The table below lists the band gap, formation energy, effective electron mass and effective hole mass of 10 crystals that contain antimony, all calculated with LDA in Quantum ESPRESSO 7.5.

| crystal | band gap (eV) | formation energy (eV/atom) | electron mass (mₑ) | hole mass (mₑ) |
|---|---|---|---|---|
| LaPtSb (half-Heusler) | 0.31 | −1.1436 | 0.03 | 0.08 |
| LiLaSb2O7 (I-4m2) | 0.31 | −2.1850 | 0.24 | 4.50 |
| Al2InSb2As (I-4m2) | 0.34 | −0.1881 | 0.04 | 0.09 |
| YPtSb (half-Heusler) | 0.43 | −1.2555 | 0.06 | 0.11 |
| B6Sb5P (P3m1) | 0.47 | 0.3151 | 0.38 | 0.22 |
| Al3Ga2Sb5 (R3m) | 0.51 | −0.1382 | 0.04 | 0.10 |
| B2SbAs (R3m) | 0.64 | 0.2307 | 0.30 | 0.23 |
| Al3Sb2P (I-4m2) | 0.81 | −0.2450 | 0.19 | 0.21 |
| Ba6Na2BiSbO12 (R-3) | 2.19 | −2.4807 | 0.68 | 2.25 |
| Li2TaSbO6 (R3) | 3.23 | −2.5024 | 0.74 | 1.88 |

As a rough guide, the crystals whose effective electron mass is larger are mostly also the ones whose effective hole mass is larger. An example that does not fit is B6Sb5P, whose effective electron mass of 0.38 mₑ is larger than the 0.24 mₑ of LiLaSb2O7, while its effective hole mass, at 0.22 mₑ, is smaller than the 4.50 mₑ of LiLaSb2O7. Among the 3 crystals that contain oxygen, the effective hole mass averages 2.88 mₑ, while the other crystals average 0.15 mₑ.